### Values of density and mean nearest-neighbour distance for crystals that contain niobium

This table lists the density and mean nearest-neighbour distance of 7 crystals that contain niobium, calculated with vdW-DF-C09 in SIESTA. The mean atomic mass column comes straight from the chemical formula, not from the calculations.

\begin{tabular}{lrrrr}
\hline
crystal & structure & density (g/cm³) & mean nearest-neighbour distance (Å) & mean atomic mass (u) \\
\hline
Li6NbAsO8 & P2 & 3.9 & 1.9484 & 21.09 \\
NbB2 & P6/mmm & 6.9 & 2.0080 & 38.18 \\
Nb3In & Pm-3n & 8.9 & 2.7152 & 98.38 \\
HfNb2MoC4 & C2/m & 9.5 & 2.2110 & 63.54 \\
Nb2AsP & Imm2 & 7.3 & 2.5551 & 72.93 \\
NaNbO3 & cubic perovskite & 4.4 & 2.1425 & 32.78 \\
Ba2ZrNbO6 & P4/mmm & 6.5 & 2.2271 & 55.48 \\
\hline
\end{tabular}

Among these, HfNb2MoC4 has the highest density (9.5 g/cm³) and Li6NbAsO8 has the lowest density (3.9 g/cm³). The mean atomic mass and the density mostly move together, so a higher mean atomic mass usually means a higher density.

Nb3In doesn't follow this tendency: its mean atomic mass is higher than that of HfNb2MoC4 (98.38 u against 63.54 u), yet its density is lower (8.9 g/cm³ against 9.5 g/cm³). The volume per atom explains why Nb3In is less dense than HfNb2MoC4 despite its heavier atoms: 18.3 Å³ for Nb3In against 11.2 Å³ for HfNb2MoC4. With density equal to mean atomic mass over volume per atom, the extra room wins out over the higher mass. On average, the density is 4.9 g/cm³ for the 3 crystals that contain oxygen and 8.2 g/cm³ for the rest. Keep in mind that these results say nothing about whether each crystal can be made. Some are known only from calculations.